**Calculated electron affinity and band gap of films that contain tin**

For this numerical experiment the electron affinity and band gap of 11 films that contain tin were calculated with PBEsol, using Quantum ESPRESSO 7.5, and the results are collected in the following table. Before these calculations, the crystal structures had been relaxed with PBE.

```
crystal	crystal structure	film	electron affinity (eV)	band gap (eV)
SnO2(100)	rutile	14.5 Å	6.84	1.1
ZnSnO3(10-11)	R-3	8.8 Å	5.70	1.2
SnSiO4(100)	–	9 Å, O at the surface	5.60	1.8
SiSnSeO3(100)	–	9 Å, Se at the surface	4.75	0.5
Zr2SnO6(010)	–	8 Å, Sn at the surface	4.24	1.7
SnPbTeSe(11-20)	R3m	8.9 Å	3.89	0.8
SnSe(001)	rock salt	12.0 Å	3.78	0.4
SnPbSe2(100)	P4/nmm	8.7 Å	3.72	0.8
Ge3Sn(100)	Pmn2_1	8.4 Å, H-capped	3.57	1.1
Si3Sn(11-20)	P3m1	8.1 Å, H-capped	3.31	1.4
SrSnSe2(11-20)	R-3m	8.8 Å	2.61	1.5
```

Comparing the band gap with the electron affinity, we find no consistent pattern in these data. For the 5 crystals that contain selenium, the mean band gap is 0.8 eV, and for all other crystals in the table it is 1.4 eV. Of all the crystals listed, SnSiO4(100) shows the largest band gap (1.8 eV) and SnSe(001) the smallest (0.4 eV).